Volume per atom, density of states near the Fermi level and formation energy of crystals that contain mercury

The table lists volume per atom, density of states near the Fermi level and formation energy for 10 crystals that contain mercury. All values were calculated with PBEsol in Quantum ESPRESSO 7.5.

| crystal | volume per atom (Å³) | DOS within 0.2 eV of the Fermi level (states/eV per atom) | formation energy (eV/atom) |
|---|---|---|---|
| La6InHgC2 (P4/mmm) | 27.3 | 0.97 | -0.2722 |
| NiHg2 (P4/mmm) | 18.9 | 0.53 | 0.0126 |
| Hg3As2 (Pn-3m) | 26.6 | 0.47 | 0.3135 |
| Hg3Te2Se (P-3m1) | 25.7 | 0.51 | -0.0640 |
| CaHg5 (P6/mmm) | 25.2 | 0.37 | -0.1905 |
| CdNiHg2Pb2 (R-3m) | 24.1 | 0.47 | 0.1129 |
| Cd4HgO5 (I4/m) | 13.3 | 0.17 | -0.8871 |
| Hg2SeS (P4/mmm) | 21.6 | 0.46 | -0.0722 |
| ZrHgH6 (R-3m) | 8.2 | 0.19 | 0.0481 |
| Ga5Hg (P-6m2) | 18.9 | 0.35 | 0.0481 |

There is a tendency here. Crystals with a larger volume per atom usually have a higher density of states near the Fermi level. Compare CaHg5 with NiHg2. CaHg5 has the larger volume per atom (25.2 Å³ against 18.9 Å³), but its density of states near the Fermi level is lower (0.37 states/eV per atom against 0.53 states/eV per atom).